Band gap and maximum atomic spin moment across crystals that contain caesium

We ran r2SCAN+rVV10 calculations in VASP on 6 crystals that contain caesium, and what you see in the table are the resulting band gap and maximum atomic spin moment. Before these calculations, the crystal structures had already been relaxed with r2SCAN. Unlike the other values, the mean atomic mass doesn't come from a calculation. The formula fixes it.

| crystal | band gap (eV) | max. spin moment of an atom (μB) | mean atomic mass (u) |
|---|---|---|---|
| CsMnI3 (P6_3/mmc) | 2.771 | 4.45 | 113.7 |
| CsVBr3 (P6_3/mmc) | 1.673 | 2.65 | 84.7 |
| Cs2V2I3Br3 (P-6m2) | 1.636 | 2.65 | 98.8 |
| CsVI3 (P6_3/mmc) | 1.607 | 2.65 | 112.9 |
| CsNiI3 (P6_3/mmc) | 1.448 | 1.41 | 114.5 |
| Cs2NaVCl6 (Fm-3m) | 0.000 | 1.92 | 55.2 |

- For maximum atomic spin moment, the two ends are CsMnI3 at 4.45 μB and CsNiI3 at 1.41 μB.
- There's a tendency here. Where the band gap is larger, the maximum atomic spin moment is usually larger as well.
- Against the trend, CsNiI3 has a larger band gap than Cs2NaVCl6, 1.448 eV against 0.000 eV, and a maximum atomic spin moment that is smaller, 1.41 μB against 1.92 μB.